The table lists 14 films with (100) faces that contain oxygen. For each, it gives the minimum direct gap and ionisation energy. All values were calculated with HSE06@PBE in GPAW. The geometries were not relaxed in this step. They had been relaxed with PBEsol before.

\begin{tabular}{lrrrr}
\hline
crystal & crystal structure & film & minimum direct gap (eV) & ionisation energy (eV) \\
\hline
HfO2(100) & Pca2\_1 & 10.4 Å & 5.985 & 8.41 \\
NbGaO4(100) & I-4m2 & 3.8 Å & 5.898 & 9.12 \\
AlPO4(100) & I-4 & 7.6 Å & 5.598 & 9.77 \\
AlGaO3(100) & C2/m & 17.5 Å & 5.020 & 8.18 \\
SiGeO4(100) & Cmmm & 12.1 Å & 4.800 & 9.45 \\
MgGeO3(100) & Pnma & 5.1 Å & 3.905 & 7.55 \\
GeO2(100) & P4\_2/mnm & 11.1 Å & 3.736 & 9.81 \\
HfSnO4(100) & Cmmm & 6.8 Å & 3.476 & 8.95 \\
SnO2(100) & P4\_2/mnm & 4.8 Å & 3.429 & 9.34 \\
InHO2(100) & Pmn2\_1 & 8.2 Å & 3.187 & 7.55 \\
NbNO(100) & I4\_1md & 7.8 Å & 2.958 & 7.17 \\
RbNaLi2O2(100) & Pmn2\_1 & 6.9 Å & 2.818 & 4.16 \\
ZnO(100) & P4\_2/mnm & 11.0 Å & 2.724 & 7.22 \\
RbTlO(100) & P4/nmm & 5.1 Å & 2.403 & 4.29 \\
\hline
\end{tabular}

The top value of the ionisation energy belongs to GeO2(100): 9.81 eV. The bottom value belongs to RbNaLi2O2(100): 4.16 eV. Compare the ionisation energy with the minimum direct gap. Crystals with a higher ionisation energy mostly have a larger minimum direct gap too. This is a tendency, not a rule. An exception is GeO2(100) compared with HfO2(100). Its ionisation energy is higher: 9.81 eV versus 8.41 eV. Its minimum direct gap is smaller: 3.736 eV versus 5.985 eV. A further exception follows. For SnO2(100), the ionisation energy is 9.34 eV. For AlGaO3(100), it is 8.18 eV. So SnO2(100) has the higher ionisation energy. But the minimum direct gap of SnO2(100) is smaller, at 3.429 eV against 5.020 eV for AlGaO3(100). AlPO4(100) and GeO2(100) have nearly the same ionisation energy: 9.77 eV and 9.81 eV. Their minimum direct gap differs clearly: 5.598 eV and 3.736 eV.